The surface energy, electron affinity and minimum direct gap of films with (010) faces that contain sulfur

Calculations with PBEsol in SIESTA 5.4.2 give the surface energy, electron affinity and minimum direct gap of the 10 films with (010) faces that contain sulfur listed in the table below.

```json
[
  {"crystal": "CsSO2F(010)", "crystal structure": "Pnma", "film": "12.6 Å", "surface energy (J/m²)": 0.22, "electron affinity (eV)": 2.5, "minimum direct gap (eV)": 3.9},
  {"crystal": "Ge3Sn2Te3S2(010)", "crystal structure": "Cm", "film": "8.3 Å", "surface energy (J/m²)": 0.34, "electron affinity (eV)": 3.9, "minimum direct gap (eV)": 0.8},
  {"crystal": "GaAgSeS(010)", "crystal structure": "Cc", "film": "12.3 Å", "surface energy (J/m²)": 0.41, "electron affinity (eV)": 4.3, "minimum direct gap (eV)": 1.5},
  {"crystal": "PdSeS(010)", "crystal structure": "P2_1/c", "film": "5.8 Å", "surface energy (J/m²)": 0.49, "electron affinity (eV)": 4.7, "minimum direct gap (eV)": 0.8},
  {"crystal": "Ge5Te3S2(010)", "crystal structure": "Cm", "film": "6.0 Å", "surface energy (J/m²)": 0.49, "electron affinity (eV)": 4.2, "minimum direct gap (eV)": 0.6},
  {"crystal": "Mg3Se2S(010)", "crystal structure": "Cmc2_1", "film": "10.8 Å", "surface energy (J/m²)": 0.55, "electron affinity (eV)": 3.4, "minimum direct gap (eV)": 2.8},
  {"crystal": "Na2SO4(010)", "crystal structure": "Fddd", "film": "7.3 Å", "surface energy (J/m²)": 0.56, "electron affinity (eV)": 1.7, "minimum direct gap (eV)": 4.4},
  {"crystal": "Ca2ZrSnS6(010)", "crystal structure": "P2_1/c", "film": "7.0 Å", "surface energy (J/m²)": 0.63, "electron affinity (eV)": 4.6, "minimum direct gap (eV)": 1.3},
  {"crystal": "Na2In3AgS6(010)", "crystal structure": "C2/m", "film": "5.7 Å", "surface energy (J/m²)": 0.69, "electron affinity (eV)": 3.3, "minimum direct gap (eV)": 0.5},
  {"crystal": "ZrS2(010)", "crystal structure": "P2_1/c", "film": "12.7 Å", "surface energy (J/m²)": 1.09, "electron affinity (eV)": 3.3, "minimum direct gap (eV)": 1.0}
]
```

For the crystals at hand, the surface energy does not follow the minimum direct gap in any recognisable way.